This page gathers ionisation energy and electron affinity for 10 sheets that contain tellurium. None of these numbers are measured. They come from HSE06@PBE calculations run in GPAW. Structure relaxation was done beforehand, using rev-vdW-DF2.

| crystal | form | ionisation energy (eV) | electron affinity (eV) |
|---|---|---|---|
| CdMoTeO6 | single layer | 8.9 | 4.332 |
| GeSnBi4Te8 | 2 layers | 5.0 | 4.166 |
| GeSnSb4Te8 | 2 layers | 4.7 | 4.069 |
| GeBi2Te4 | parallel, Te over Te | 5.3 | 4.004 |
| GeSnTeSe | 4 layers | 4.8 | 3.823 |
| MoTe2 | 2 layers | 4.9 | 3.542 |
| Sn2TeSe | 2 layers | 4.4 | 3.359 |
| Sn4TeSe2S | single layer | 4.3 | 3.258 |
| Ge4TeSe3 | single layer | 4.6 | 3.252 |
| W2TeSe3 | 2 layers | 4.7 | 3.109 |

CdMoTeO6 comes out on top in ionisation energy, at 8.9 eV, while Sn4TeSe2S sits at the bottom with 4.3 eV. Crystals with a larger electron affinity tend to have a higher ionisation energy as well, though not in every case. The tendency does not hold for GeSnSb4Te8 and MoTe2. The electron affinity of GeSnSb4Te8 is 4.069 eV and that of MoTe2 is 3.542 eV, but the ionisation energy of GeSnSb4Te8 (4.7 eV) is lower than that of MoTe2 (4.9 eV). Another exception is Sn2TeSe: it has a larger electron affinity than W2TeSe3 (3.359 eV versus 3.109 eV), but its ionisation energy is lower (4.4 eV versus 4.7 eV). Averaged over the 5 crystals that contain selenium, the ionisation energy is 4.6 eV, compared with 5.8 eV for the rest.